### Change in volume per atom, distance to the site's neighbours and maximum gap near the Fermi level for a set of point defects in crystals that contain zinc

We report the change in volume per atom, distance to the site's neighbours and maximum gap near the Fermi level of 10 point defects in crystals that contain zinc. The values were obtained from PBEsol calculations in the unnamed plane-wave code.

| crystal | crystal structure | defect | change in volume (%) | mean distance to neighbours (Å) | max. gap near the Fermi level (eV) |
|---|---|---|---|---|---|
| ZnSnP2 | I-42d | Ge-doped, cell of 40 atoms | -1.2 | 2.3588 | 0.84 |
| ZnAg2SiTe4 | I-4 | Sb-doped, cell of 40 atoms | -0.2 | 2.6162 | 0.50 |
| Zn2CdSe3 | P6_3mc | Li-doped, cell of 36 atoms | -0.1 | 2.5026 | 0.87 |
| MgZn3O4 | Pm | Ga-doped, cell of 32 atoms | 0.8 | 1.8843 | 1.13 |
| ZnSe | zinc blende | Hg-doped, cell of 54 atoms | 1.0 | 2.6076 | 1.10 |
| ZnO | wurtzite | P-doped, cell of 48 atoms | 1.0 | 2.0020 | 0.78 |
| Mg2ZnCdO4 | Pmm2 | B-doped, cell of 32 atoms | 1.3 | 1.8842 | 1.06 |
| TiZnO3 | R-3 | 12.5% Cd | 1.8 | 2.2459 | 3.07 |
| Zn2BiSbO6 | R-3 | F-doped, cell of 30 atoms | 2.1 | 2.2355 | 1.38 |
| ZnGa2S4 | P-42m | Cd-doped, cell of 28 atoms | 2.1 | 2.4870 | 1.93 |

On the whole, the change in volume per atom and the maximum gap near the Fermi level rise together, with a larger change in volume per atom mostly matching a larger maximum gap near the Fermi level. The tendency does not hold for P-doped ZnO and Li-doped Zn2CdSe3. Although P-doped ZnO has a larger change in volume per atom, 1.0 % compared with -0.1 %, its maximum gap near the Fermi level of 0.78 eV is smaller than the 0.87 eV of Li-doped Zn2CdSe3.

The comparison of B-doped Mg2ZnCdO4 with Ga-doped MgZn3O4 also departs from the tendency. The change in volume per atom is 1.3 % for B-doped Mg2ZnCdO4 and 0.8 % for Ga-doped MgZn3O4, so it is larger for B-doped Mg2ZnCdO4. The maximum gap near the Fermi level of B-doped Mg2ZnCdO4, 1.06 eV, is nonetheless smaller than the 1.13 eV obtained for Ga-doped MgZn3O4. Of all crystals listed, TiZnO3 with 12.5% Cd has the largest maximum gap near the Fermi level (3.07 eV), while Sb-doped ZnAg2SiTe4 has the smallest maximum gap near the Fermi level (0.50 eV).